The table reports Poisson's ratio and Young's modulus for 9 crystals that contain sulfur. These values were not measured but calculated, with MACE-MPA-0 in MACE 0.3.16.

```
crystal	Poisson's ratio	Young's modulus (GPa)
MgCd2HgS4 (P1)	0.3649	40.3
NaAl2Ag3B2S8 (C2)	0.3512	59.8
Cu2HgSnSe2S2 (Fmm2)	0.3502	48.4
Mg5CdSe4S2 (Cm)	0.3415	45.1
Sc2AlInS6 (R3)	0.3218	85.6
InCu3S3 (R-3)	0.3111	62.2
Zr2HfVS8 (C2/m)	0.2746	54.3
Al2TeS (P4/mmm)	0.2713	67.0
FeSeS (Pmn2_1)	0.2196	230.1
```

Values of the Young's modulus range from 40.3 GPa for MgCd2HgS4 to 230.1 GPa for FeSeS. In most cases, the Poisson's ratio is lower where the Young's modulus is higher. The tendency does not hold for NaAl2Ag3B2S8 and Mg5CdSe4S2. With a Young's modulus of 59.8 GPa, NaAl2Ag3B2S8 exceeds Mg5CdSe4S2 (45.1 GPa), but its Poisson's ratio, 0.3512, is higher than that of Mg5CdSe4S2, 0.3415.

It should be kept in mind that such calculations do not establish whether each of these crystals can be synthesized. Some are known only as computed structures.